For 16 films with (11-20) faces, the mean nearest-neighbour distance and surface energy were calculated with CHGNet 0.3.0 in the chgnet package and are given in the table.

```
crystal          crystal structure   film  mean nearest-neighbour distance (Å)  surface energy (J/m²)
AlBN2(11-20)                  P3m1  8.6 Å                               1.5895                  0.248
GeC(11-20)                    R-3m  9.8 Å                               1.7490                  0.399
GaAlN2(11-20)                  R3m  7.8 Å                               1.8673                  1.333
LiAlO2(11-20)                 R-3m  4.2 Å                               1.8706                  1.623
AlIn3N4(11-20)                P3m1  3.4 Å                               1.9807                  0.705
Si2GeC(11-20)                  R3m  6.7 Å                               1.9841                  0.651
Si3C(11-20)                   P3m1  8.4 Å                               1.9910                  0.687
ZrRuN2(11-20)                 R-3m  9.9 Å                               2.0760                  0.354
CuCl(11-20)               wurtzite  5.7 Å                               2.2210                 -0.074
FeCo3(11-20)                 P-6m2  4.9 Å                               2.3846                  1.761
AlCo(11-20)                   R-3m  6.8 Å                               2.4019                  1.700
Ga3Sb2As(11-20)               P3m1  8.5 Å                               2.5398                  0.213
CoPt(11-20)                   R-3m  9.3 Å                               2.5453                  1.319
AgRu(11-20)                   R-3m  9.5 Å                               2.6006                  0.942
SrZn2As2(11-20)              P-3m1  6.4 Å                               2.6187                  0.309
MgCdTe2(11-20)                P3m1  4.6 Å                               2.7248                  0.147
```

For these crystals, the surface energy shows no clear dependence on the mean nearest-neighbour distance. MgCdTe2(11-20) has the largest mean nearest-neighbour distance of the table, 2.7248 Å, and AlBN2(11-20) the smallest, 1.5895 Å.